Elastic constant C12, volume per atom, elastic constant C33 and elastic constant C13 for a set of crystals of space group P4/mmm

This table holds calculated elastic constant C12, volume per atom, elastic constant C33 and elastic constant C13 for 9 crystals of space group P4/mmm. The calculations used PET-MAD-S 1.6 and were run in UPET 0.3.1. Not all of these crystals are known to be makeable. The calculations do not settle this, and some exist only on paper.

| crystal | C12 (GPa) | volume per atom (Å³) | C33 (GPa) | C13 (GPa) |
|---|---|---|---|---|
| LiLa2MgAg4 | 76 | 23.5 | 56 | 49 |
| BeHgS2 | 52 | 17.5 | 144 | 62 |
| HfNbGe2 | 173 | 18.8 | 351 | 35 |
| Rb2CdPbBr6 | 8 | 37.7 | 48 | 8 |
| HfTiN2 | 205 | 10.7 | 540 | 84 |
| Cs4TiSnCl12 | 4 | 31.2 | 16 | 9 |
| Zr2TiZn | 66 | 19.6 | 96 | 90 |
| LiCuH2 | 41 | 7.1 | 122 | 55 |
| TiCuRu2 | 157 | 13.7 | 244 | 166 |

A higher elastic constant C12 tends to go with a higher elastic constant C33. This is a tendency, not a strict rule. An exception: LiLa2MgAg4 has a higher elastic constant C12 than BeHgS2 (76 GPa against 52 GPa), yet its elastic constant C33 of 56 GPa is lower than the 144 GPa of BeHgS2. The elastic constant C12 ranges from 4 GPa for Cs4TiSnCl12 to 205 GPa for HfTiN2.